Calculated density and formation energy of crystals of four elements

Below are the density and formation energy of 10 crystals of four elements. These were computed, not measured. We used PBEsol as run in VASP.

| crystal | structure | density (g/cm³) | formation energy (eV/atom) |
|---|---|---|---|
| NaCuHgTe2 | P-4m2 | 6.475 | −0.16 |
| AlGa4As4N | I-4m2 | 5.135 | −0.22 |
| GaIn2AsP2 | Cc | 4.966 | −0.25 |
| CoPb2TeSe2 | P3m1 | 8.843 | −0.26 |
| MgSn2PbTe4 | Imma | 6.648 | −0.42 |
| SrCaCd4Sb4 | C2/m | 6.132 | −0.47 |
| Al3InAs2N2 | P-4m2 | 4.724 | −0.54 |
| ZrTiNb2N4 | R3m | 7.518 | −1.58 |
| TiTa2NbO8 | Pmm2 | 5.104 | −2.66 |
| Hf2TaGeO8 | Pmm2 | 9.578 | −2.83 |

Of all the crystals, Hf2TaGeO8 reached the highest density: 9.578 g/cm³. Al3InAs2N2 had the lowest density: 4.724 g/cm³. No clear pattern connected density with formation energy among these crystals. The density was almost equal for AlGa4As4N (5.135 g/cm³) and TiTa2NbO8 (5.104 g/cm³). The formation energy was not: −0.22 eV/atom and −2.66 eV/atom. The 3 crystals that contain arsenic had a mean density of 4.942 g/cm³. The others averaged 7.185 g/cm³.

Not all of these crystals are known to be makeable. Some exist only as calculations.